# Computed values of outward shift of the neighbours and maximum shift of a host atom for point defects in crystals that contain aluminium

In the table that follows, 12 point defects in crystals that contain aluminium are listed together with their outward shift of the neighbours and maximum shift of a host atom, as calculated with PET-MAD-S 1.6 in UPET 0.3.1.

| crystal | crystal structure | defect | mean outward shift of neighbours (Å) | max. shift of a host atom (Å) |
|---|---|---|---|---|
| HfNbAl6 | C2/m | Al vacancy (next to 8 Al, 2 Hf and 2 Nb), cell of 47 atoms | -0.017 | 0.068 |
| AlAuPt10P2 | Pmmm | Pt vacancy (12-fold site), cell of 27 atoms | -0.046 | 0.170 |
| Al3Pt2 | P-3m1 | Al vacancy (6-fold site), cell of 44 atoms | 0.011 | 0.105 |
| AlGaIn2Sb4 | R3m | Ga vacancy, cell of 31 atoms | -0.269 | 0.569 |
| Hf2AlN | P6_3/mmc | Al-on-Hf antisite, cell of 32 atoms | -0.076 | 0.084 |
| GaAlSb2 | Cm | Ga vacancy, −1% biaxial strain in the (11-20) plane, cell of 31 atoms | -0.281 | 0.315 |
| AlCu | C2/m | Al vacancy (next to 6 Al and 6 Cu), cell of 29 atoms | -0.049 | 0.133 |
| AlGaInN3 | P3m1 | Al-on-Ga antisite (site 2 of 2), cell of 36 atoms | -0.048 | 0.055 |
| Sc2AlInN4 | Pmmm | In-on-Sc antisite, cell of 32 atoms | 0.035 | 0.122 |
| AlGa3As2P2 | R3m | P-on-Ga antisite (next to 3 As and 1 P), cell of 32 atoms | -0.030 | 0.082 |
| Al5InAs6 | P-3m1 | As vacancy (site 3 of 3), cell of 35 atoms | 0.179 | 0.184 |
| AlCuRu | Fmmm | Ru-on-Al antisite, cell of 24 atoms | 0.051 | 0.325 |

Among the crystals listed, the As vacancy in Al5InAs6 has the largest outward shift of the neighbours, at 0.179 Å, whereas the smallest outward shift of the neighbours, -0.281 Å, belongs to the Ga vacancy in GaAlSb2. Within this set of crystals, the outward shift of the neighbours shows no evident dependence on the maximum shift of a host atom. A mean outward shift of the neighbours of -0.157 Å is obtained for the 4 crystals that contain gallium, as compared with 0.011 Å for the others.